# Calculated mean nearest-neighbour distance, density, minimum optical phonon frequency and maximum zone-centre phonon frequency without LO shift of crystals that contain sulfur

All entries are calculated values: the mean nearest-neighbour distance, density, minimum optical phonon frequency and maximum zone-centre phonon frequency without LO shift of 6 crystals that contain sulfur, computed with PBE using SIESTA.

<table>
<tr><th>crystal</th><th>structure</th><th>mean nearest-neighbour distance (Å)</th><th>density (g/cm³)</th><th>min. optical phonon at Γ (cm⁻¹)</th><th>max. phonon at Γ, no LO shift (cm⁻¹)</th></tr>
<tr><td>NbPS4</td><td>I-4</td><td>2.2079</td><td>2.7</td><td>96</td><td>413.7</td></tr>
<tr><td>Zr2SN2</td><td>P-3m1</td><td>2.2832</td><td>5.5</td><td>153</td><td>575.3</td></tr>
<tr><td>NbAg3S4</td><td>P-43m</td><td>2.4301</td><td>4.1</td><td>42</td><td>378.5</td></tr>
<tr><td>MgHgS2</td><td>P-4m2</td><td>2.5006</td><td>4.9</td><td>46</td><td>340.6</td></tr>
<tr><td>ZnPb2Se2S</td><td>I-4m2</td><td>2.7215</td><td>5.5</td><td>-35</td><td>230.1</td></tr>
<tr><td>CdHgS2</td><td>P4/mmm</td><td>2.7748</td><td>7.3</td><td>45</td><td>242.9</td></tr>
</table>

Density and mean nearest-neighbour distance are positively correlated in this set: crystals whose density is higher mostly have a larger mean nearest-neighbour distance. Zr2SN2 and MgHgS2 run counter to this tendency. With 5.5 g/cm³, Zr2SN2 has a higher density than MgHgS2 with 4.9 g/cm³, but a smaller mean nearest-neighbour distance: 2.2832 Å compared with 2.5006 Å. CdHgS2 and NbPS4 mark the two ends of the density range, at 7.3 g/cm³ and 2.7 g/cm³ respectively.

In the table, negative phonon frequencies stand for imaginary frequencies. Where they occur, the structure is not stable in the given form.